### Films with (11-20) faces: maximum atomic spin moment and mean nearest-neighbour distance

Below are calculated maximum atomic spin moment and mean nearest-neighbour distance for 10 films with (11-20) faces. The values come from PBE calculations run in Quantum ESPRESSO 7.5.

| crystal | crystal structure | film | max. spin moment of an atom (μB) | mean nearest-neighbour distance (Å) |
|---|---|---|---|---|
| FeNi(11-20) | R-3m | 8.8 Å | 2.98 | 2.45 |
| MnCu(11-20) | R-3m | 9.0 Å | 3.87 | 2.56 |
| BaMnO3(11-20) | P6_3/mmc | 8.6 Å | 2.33 | 2.06 |
| CoPd(11-20) | R-3m | 5.4 Å | 2.09 | 2.47 |
| NiPd(11-20) | WC type | 4.1 Å | 0.96 | 2.46 |
| CrSb(11-20) | NiAs type | 8.0 Å | 3.24 | 2.70 |
| CdNiSe2(11-20) | R3m | 8.2 Å | 0.33 | 2.38 |
| CoRh(11-20) | R-3m | 5.3 Å | 2.11 | 2.48 |
| TiNbN2(11-20) | P-6m2 | 5.9 Å | 0.18 | 2.03 |
| Ta3Mo2N5(11-20) | – | 7 Å, Mo at the surface | 0.01 | 2.14 |

In the table, Ta3Mo2N5(11-20) has the smallest maximum atomic spin moment, 0.01 μB, and MnCu(11-20) the largest, 3.87 μB. Crystals with a larger maximum atomic spin moment tend to have a larger mean nearest-neighbour distance as well.

Compare BaMnO3(11-20) and NiPd(11-20): maximum atomic spin moment 2.33 μB and 0.96 μB, mean nearest-neighbour distance 2.06 Å and 2.46 Å. Despite the larger maximum atomic spin moment, BaMnO3(11-20) has the smaller mean nearest-neighbour distance. FeNi(11-20) and CoPd(11-20) also depart from the trend. The maximum atomic spin moment of FeNi(11-20) is larger, 2.98 μB compared with 2.09 μB, but its mean nearest-neighbour distance of 2.45 Å is smaller than the 2.47 Å of CoPd(11-20).